**Crystals of space group Fm-3m: effective electron mass and band gap**

Listed: effective electron mass and band gap of 15 crystals of space group Fm-3m. All values were calculated with LDA in VASP 6.6.1.

```
crystal    electron mass (mₑ)  band gap (eV)
CsTlCl3                 0.211           0.38
Mg6SiTe2C               0.312           0.66
Cs2LiSbI6               0.330           1.58
CsTlF3                  0.507           1.64
BaCaLi2H6               0.401           1.64
NaLaSn2O6               0.236           1.94
TaAlGe2O6               0.273           2.00
K2SnCl6                 0.365           2.06
Tl2TeCl6                0.421           2.14
Cs2TlBiF6               0.416           2.32
Ca2ScTaO6               0.509           3.08
La2GaBO6                0.416           3.27
Cs2NaAlF6               0.443           7.27
Cs2NaYF6                0.433           7.36
Cs2LiYF6                0.442           7.75
```

Ca2ScTaO6 has the largest effective electron mass (0.509 mₑ) and CsTlCl3 the smallest effective electron mass (0.211 mₑ). The band gap and the effective electron mass tend to increase together. Cs2TlBiF6 and CsTlF3 run against this. Cs2TlBiF6 has the larger band gap (2.32 eV against 1.64 eV), but its effective electron mass, 0.416 mₑ, is smaller than the 0.507 mₑ of CsTlF3. Mean effective electron mass: 0.448 mₑ for the 5 crystals that contain fluorine, 0.347 mₑ for all others.